Calculations with PBEsol, carried out in GPAW 26.7.0, give the minimum direct gap, volume per atom and density of the 19 crystals that contain sulfur listed below. The mean atomic mass in the table is not a result of the calculations but follows from the formula.

| crystal | structure | minimum direct gap (eV) | volume per atom (Å³) | mean atomic mass (u) | density (g/cm³) |
|---|---|---|---|---|---|
| LiAlS2 | R3m | 1.5 | 19.63 | 24.51 | 2.1 |
| Mg3SeS2 | P31m | 3.0 | 23.67 | 36.00 | 2.5 |
| Mg2ScCuS4 | I-42m | 2.2 | 21.48 | 35.67 | 2.8 |
| KGaTeS | R3m | 0.6 | 33.86 | 67.12 | 3.3 |
| Sc2GaInS6 | P-6m2 | 0.2 | 21.63 | 46.68 | 3.6 |
| Li3BiS3 | R3c | 2.7 | 19.29 | 46.57 | 4.0 |
| Rb2Ni3S4 | Fmmm | 0.9 | 21.59 | 52.81 | 4.1 |
| Sr2SO | P4/mmm | 2.1 | 22.45 | 55.82 | 4.1 |
| Zn2BeSeS2 | Imm2 | 2.6 | 18.37 | 47.14 | 4.3 |
| Zn2CdS3 | Cmc2_1 | 1.7 | 20.85 | 56.56 | 4.5 |
| GaBiS3 | P2_1/m | 1.5 | 25.67 | 74.98 | 4.9 |
| Ge2SeS | Pmc2_1 | 0.8 | 20.67 | 64.07 | 5.1 |
| SnSeS | I4_1md | 0.6 | 24.65 | 76.58 | 5.2 |
| Be3HgSe2S2 | Pmm2 | 1.5 | 18.05 | 56.21 | 5.2 |
| ZnPbS2 | P6_3mc | 0.9 | 25.49 | 84.17 | 5.5 |
| Zn4Te3S | Pmm2 | 0.9 | 25.43 | 84.55 | 5.5 |
| Cd4TeSe2S | Pm | 0.2 | 28.46 | 95.91 | 5.6 |
| Ge3Te2S | Cm | 0.4 | 23.73 | 84.19 | 5.9 |
| Lu2S3 | R-3c | 2.6 | 23.09 | 89.22 | 6.4 |

On the whole, a higher mean atomic mass goes with a larger volume per atom in this table. An exception to the tendency is found in Ge2SeS and Mg3SeS2, where the mean atomic mass is higher for Ge2SeS (64.07 u versus 36.00 u) while the volume per atom of Ge2SeS is smaller (20.67 Å³ versus 23.67 Å³). Likewise, Be3HgSe2S2 has a higher mean atomic mass than Mg2ScCuS4 (56.21 u versus 35.67 u), while its volume per atom is smaller, with 18.05 Å³ for Be3HgSe2S2 against 21.48 Å³ for Mg2ScCuS4. Averaged over the 4 crystals that contain tellurium, the volume per atom is 27.87 Å³. For the remaining crystals the mean is 21.77 Å³.